## Minimum direct gaps across crystals that contain oxygen

Below are 15 crystals that contain oxygen. The minimum direct gaps shown for them are LDA (VWN) results from FLEUR. The geometries were fixed in advance. They had been relaxed with r2SCAN. The mean atomic mass is the exception among the columns. It follows from the formula alone.

<table>
<tr><th>crystal</th><th>structure</th><th>mean atomic mass (u)</th><th>minimum direct gap (eV)</th></tr>
<tr><td>Ca2ZrSnO6</td><td>Fm-3m</td><td>38.61</td><td>3.7</td></tr>
<tr><td>Ca3ZnO4</td><td>Imm2</td><td>31.20</td><td>2.1</td></tr>
<tr><td>AlCuO2</td><td>P6_3/mmc</td><td>30.63</td><td>2.5</td></tr>
<tr><td>Sr2SiO4</td><td>I4/mmm</td><td>38.19</td><td>4.5</td></tr>
<tr><td>BaSrZr2O6</td><td>I-42m</td><td>50.34</td><td>3.5</td></tr>
<tr><td>SrTiAl2O6</td><td>P4/mmm</td><td>28.54</td><td>0.9</td></tr>
<tr><td>CaZn2O3</td><td>P3m1</td><td>36.47</td><td>1.2</td></tr>
<tr><td>ZrSiO4</td><td>I4_1/amd</td><td>30.55</td><td>4.8</td></tr>
<tr><td>BaTiAl2O6</td><td>P4/mmm</td><td>33.52</td><td>0.9</td></tr>
<tr><td>YCuO2</td><td>P6_3/mmc</td><td>46.11</td><td>2.7</td></tr>
<tr><td>La2ScAlO6</td><td>Fm-3m</td><td>44.58</td><td>3.2</td></tr>
<tr><td>LaTaN2O</td><td>Fmmm</td><td>72.77</td><td>0.7</td></tr>
<tr><td>MgZn2O3</td><td>P3m1</td><td>33.84</td><td>1.3</td></tr>
<tr><td>Ca4Bi2O</td><td>I4/mmm</td><td>84.90</td><td>1.1</td></tr>
<tr><td>AlGa2Ag3O6</td><td>C2/m</td><td>48.84</td><td>1.1</td></tr>
</table>

For these crystals, the mean atomic mass and the minimum direct gap show no clear link. Now split the table. 3 crystals contain zirconium. Their mean minimum direct gap is 4.0 eV. The others average 1.9 eV. ZrSiO4 has the largest minimum direct gap here, 4.8 eV. LaTaN2O has the smallest, 0.7 eV.